## Crystals that contain oxygen: calculated effective electron mass and effective hole mass

This table gives the effective electron mass and effective hole mass of 14 crystals that contain oxygen, as obtained from PBE calculations carried out in CP2K. The crystal structures used here had been relaxed beforehand with PBEsol. No calculation is needed for the mean atomic mass, which follows from the formula.

| crystal | electron mass (mₑ) | mean atomic mass (u) | hole mass (mₑ) |
|---|---|---|---|
| YHO2 (Pnma) | 0.500 | 30.5 | 2.8 |
| NbBiO4 (P-4m2) | 0.696 | 61.0 | 0.7 |
| TaSbO5 (P2/m) | 0.286 | 54.7 | 1.7 |
| Zr6SnPbO8F12 (F-43m) | 1.083 | 43.9 | 0.9 |
| Sc2GaInO6 (R3) | 0.393 | 37.0 | 1.5 |
| ScInCu2O4 (P312) | 0.608 | 43.9 | 3.5 |
| SiGeO4 (Cmmm) | 0.339 | 27.5 | 1.3 |
| HfSnO3 (Pnma) | 0.387 | 69.0 | 0.6 |
| Li4TaNb2BiO12 (R3) | 2.310 | 39.8 | 2.5 |
| BaSc2ZrO6 (P2_1/c) | 1.115 | 41.4 | 2.7 |
| YAlO3 (R-3c) | 1.054 | 32.8 | 0.9 |
| WSnO5 (Pmn2_1) | 0.648 | 54.6 | 2.6 |
| AlInO3 (R3c) | 0.286 | 38.0 | 2.8 |
| La2Y2ScAl3O12 (P-4) | 0.657 | 38.7 | 1.1 |

In this table, the effective electron mass and the effective hole mass show no clear relation to each other. Although the effective electron mass of WSnO5 (0.648 mₑ) is close to that of La2Y2ScAl3O12 (0.657 mₑ), the two differ clearly in effective hole mass, with 2.6 mₑ and 1.1 mₑ.